**Crystals that contain germanium: volume per atom and density**

The following table presents calculated values of the volume per atom and density for 11 crystals that contain germanium. The calculations were performed in VASP with PBE. The mean atomic mass requires no calculation. It is obtained from the formula of each crystal.

```
crystal        structure  volume per atom (Å³)  density (g/cm³)  mean atomic mass (u)
PtGe           CsCl type                16.247            13.68                133.86
LaFePtGe2          I-4m2                19.070             9.32                107.02
Ge2Sn5C               Pm                27.892             5.59                 93.85
LaNi2Ge2          I4/mmm                17.638             7.56                 80.31
Ni2PtRuSi2Ge2         Pm                14.187             9.00                 76.87
YMn6Ge6           P6/mmm                14.540             7.51                 65.72
TiCo6SiGe5         P-6m2                12.767             7.93                 60.98
Hf4SiGe3O16        P-43m                25.073             3.36                 50.66
GeSnO3              Amm2                13.897             5.72                 47.87
Ti3GeC2         P6_3/mmc                12.392             5.37                 40.04
ZnGeO3               R32                10.248             6.03                 37.20
```

The mean atomic mass and the density tend to increase together: crystals with a higher mean atomic mass mostly show a higher density. Ge2Sn5C departs from this tendency: its mean atomic mass is higher than that of TiCo6SiGe5 (93.85 u against 60.98 u), yet its density is lower (5.59 g/cm³ against 7.93 g/cm³). The lower density of Ge2Sn5C compared with TiCo6SiGe5 follows entirely from the space its atoms occupy. The volume per atom of Ge2Sn5C is 27.892 Å³, whereas that of TiCo6SiGe5 is 12.767 Å³, and this difference outweighs the heavier atoms of Ge2Sn5C, since density equals mean atomic mass divided by volume per atom. A further exception is found for Hf4SiGe3O16 and ZnGeO3. Although Hf4SiGe3O16 has the higher mean atomic mass (50.66 u against 37.20 u), its density of 3.36 g/cm³ is lower than that of ZnGeO3, which is 6.03 g/cm³. Since density is the mean atomic mass divided by the volume per atom, heavier atoms can be offset by a larger volume. This is the case for Hf4SiGe3O16, whose volume per atom of 25.073 Å³ exceeds the 10.248 Å³ of ZnGeO3, so that Hf4SiGe3O16 is the less dense crystal. The density ranges from 3.36 g/cm³ for Hf4SiGe3O16 to 13.68 g/cm³ for PtGe. Whether each of these crystals can actually be prepared is not determined by calculations of this type, and several exist only on paper.